The following values of mean nearest-neighbour distance, Poisson's ratio and bulk modulus for 8 crystals of three elements are calculated, not measured. The calculations used PET-MAD-S 1.6 as implemented in UPET 0.3.1.

\begin{tabular}{lrrrr}
\hline
crystal & structure & mean nearest-neighbour distance (Å) & Poisson's ratio & bulk modulus (GPa) \\
\hline
Mg4SiGe & P4/nmm & 2.7473 & 0.1792 & 58 \\
YHfC2 & R-3m & 2.3865 & 0.2060 & 145 \\
LiBC5 & Amm2 & 1.5663 & 0.2170 & 135 \\
Ba2AuP & Heusler & 3.4109 & 0.2759 & 42 \\
Zn3Te2Se & Imm2 & 2.5252 & 0.2815 & 50 \\
HfNb2N3 & C2/m & 2.2122 & 0.2955 & 248 \\
Mg5Te3Se2 & R3m & 2.6746 & 0.3315 & 39 \\
La3Cd2Hg & P-3m1 & 3.3485 & 0.3851 & 49 \\
\hline
\end{tabular}

Where the mean nearest-neighbour distance is larger, the bulk modulus is usually lower, although the relation is not strict. The tendency does not hold for La3Cd2Hg and Mg5Te3Se2. Although La3Cd2Hg has a larger mean nearest-neighbour distance (3.3485 Å, against 2.6746 Å for Mg5Te3Se2), its bulk modulus of 49 GPa is higher than the 39 GPa of Mg5Te3Se2.